Below, 9 point defects in crystals that contain nitrogen are compared by their maximum gap near the Fermi level and maximum shift of a host atom. Every entry is a calculated result, obtained with PBE in Quantum ESPRESSO.

```
crystal,crystal structure,defect,max. gap near the Fermi level (eV),max. shift of a host atom (Å)
Zr3N4,Fd-3m,"F interstitial, cell of 29 atoms",0.8,2.150
GaIn3N4,Pm,"N vacancy (site 3 of 8), cell of 31 atoms",0.5,0.295
Al3InN4,P3m1,"Al-on-In antisite, cell of 32 atoms",1.9,0.244
YAl2InN4,P3m1,"Al interstitial, cell of 33 atoms",0.9,0.235
YSc2N3,C2/m,"Li interstitial, cell of 25 atoms",0.2,0.206
YSc2In2N5,R3m,"N vacancy (next to 3 In and 3 Sc), cell of 29 atoms",0.3,0.152
ScN,rock salt,"Sc vacancy, cell of 31 atoms",0.4,0.128
BN,I-4m2,"B vacancy, −2% biaxial strain in the (001) plane, cell of 31 atoms",3.3,0.124
Si3N4,Fd-3m,"N vacancy, cell of 27 atoms",1.3,0.055
```

The maximum shift of a host atom ranges from 0.055 Å for the N vacancy in Si3N4 to 2.150 Å for the F interstitial in Zr3N4. In this table, the maximum gap near the Fermi level and the maximum shift of a host atom show no clear relation.